### Data brief on crystals of space group I-42m that contain tellurium: density, volume per atom, formation energy and lattice parameter c

I ran PET-OMat-S calculations in UPET 0.3.1 on 12 crystals of space group I-42m that contain tellurium, and the table below collects their density, volume per atom, formation energy and lattice parameter c.

```
crystal     density (g/cm³)  volume per atom (Å³)  formation energy (eV/atom)    c (Å)
CdAu2GeTe4            6.912                 32.72                      -0.151  12.6598
Cu2HgSiTe4            6.253                 28.75                      -0.118  11.9181
Ag2HgSiTe4            6.093                 32.53                      -0.115  12.7090
Cu3SbTe4              5.979                 28.56                      -0.072  12.1793
Cu3PTe4               5.812                 26.14                      -0.024  11.7667
CdCu2SnTe4            5.805                 31.06                      -0.227  12.4701
ZnCu2GeTe4            5.747                 28.01                      -0.194  12.1090
Ag3PTe4               5.734                 31.31                       0.001  12.2298
CoCu2SiTe4            5.716                 26.31                      -0.025  11.8920
Ga2TlCuTe4            5.597                 34.04                      -0.173  12.9069
ZnIn2Te4              5.393                 35.43                      -0.388  12.4145
NaZn2AlTe4            4.448                 32.26                      -0.542  12.1989
```

The lattice parameter c is largest for Ga2TlCuTe4 and smallest for Cu3PTe4, at 12.9069 Å and 11.7667 Å respectively. The volume per atom and the lattice parameter c tend to rise together in this table. I note an exception in ZnIn2Te4 and Ag2HgSiTe4. The volume per atom is 35.43 Å³ for ZnIn2Te4 and 32.53 Å³ for Ag2HgSiTe4, and the lattice parameter c is 12.4145 Å and 12.7090 Å, so the lattice parameter c of ZnIn2Te4 is smaller.